This entry holds the maximum atomic spin moment and density of states near the Fermi level of 10 point defects in crystals that contain iron, as calculated with r2SCAN in VASP. The crystal structures had been relaxed with PBE before these calculations.

```
crystal	crystal structure	defect	max. spin moment of an atom (μB)	DOS within 0.4 eV of the Fermi level (states/eV per atom)
Fe2Co21B6	Fm-3m	B vacancy, cell of 28 atoms	3.1	0.9
Fe6NiPt	Fm-3m	Fe-on-Pt antisite, cell of 32 atoms	3.0	0.9
Fe3CoNi2	P4/mmm	16.7% Ru, +1% biaxial strain in the (001) plane	3.0	0.8
ZnFe2Co	P4/mmm	25% Cr	2.9	0.7
Fe3Ni4Pd2Pt3	Pmm2	25% Mn	3.9	0.7
Fe	I4/mmm	12.5% Ni, +3% biaxial strain in the (001) plane	2.8	0.6
Lu2Al3Fe	R-3m	Lu vacancy, cell of 23 atoms	2.7	0.6
Fe3CoB4	Pm	25% P	1.8	0.6
HfFe2	cubic Laves	Mo-doped, cell of 24 atoms	2.4	0.5
Li3FeN2	Ibam	Ag-doped, cell of 24 atoms	2.4	0.3
```

Crystals with a larger maximum atomic spin moment tend to have a higher density of states near the Fermi level as well, though not in every case. Fe3Ni4Pd2Pt3 with 25% Mn and the Fe-on-Pt antisite in Fe6NiPt go against this tendency. Fe3Ni4Pd2Pt3 with 25% Mn has the larger maximum atomic spin moment (3.9 μB against 3.0 μB), yet its density of states near the Fermi level is lower (0.7 states/eV per atom against 0.9 states/eV per atom). Of all entries, Fe3Ni4Pd2Pt3 with 25% Mn shows the largest maximum atomic spin moment (3.9 μB) and Fe3CoB4 with 25% P the smallest (1.8 μB). For the 3 entries that contain nickel, the mean maximum atomic spin moment is 3.3 μB. The remaining entries give 2.6 μB.